# Point defects in crystals that contain selenium: maximum shift of a host atom and outward shift of the neighbours

This table shows the maximum shift of a host atom and outward shift of the neighbours of 8 point defects in crystals that contain selenium. None of the values is measured: all were calculated in Quantum ESPRESSO with PBEsol.

```
crystal     crystal structure                                                                               defect  max. shift of a host atom (Å)  mean outward shift of neighbours (Å)
Cd3Se2S                 P-3m1                                                          S vacancy, cell of 23 atoms                          0.094                                  0.08
Pb4TeSe2S                C2/m                                                          S vacancy, cell of 31 atoms                          0.083                                 -0.01
Cd4Te2SeS                 R3m                                                   Te-on-S antisite, cell of 32 atoms                          0.195                                  0.19
Pb6Te2Se3S                 Pm                                    Se-on-Pb antisite (site 2 of 6), cell of 24 atoms                          0.318                                  0.12
CdPb2SeS2               P-3m1                                                          S vacancy, cell of 23 atoms                          0.185                                  0.00
Zn6TeSe3S2               P3m1                                           Se vacancy (site 1 of 3), cell of 35 atoms                          0.681                                 -0.33
TiWBSe                  P-6m2                                                          W vacancy, cell of 31 atoms                          0.131                                 -0.05
CdHg3Se4                P-42m  Hg vacancy (site 2 of 2), −0.5% biaxial strain in the (001) plane, cell of 31 atoms                          0.276                                 -0.27
```

The outward shift of the neighbours and the maximum shift of a host atom seem to vary independently of each other in this table. The outward shift of the neighbours ranges from -0.33 Å for the Se vacancy in Zn6TeSe3S2 to 0.19 Å for the Te-on-S antisite in Cd4Te2SeS.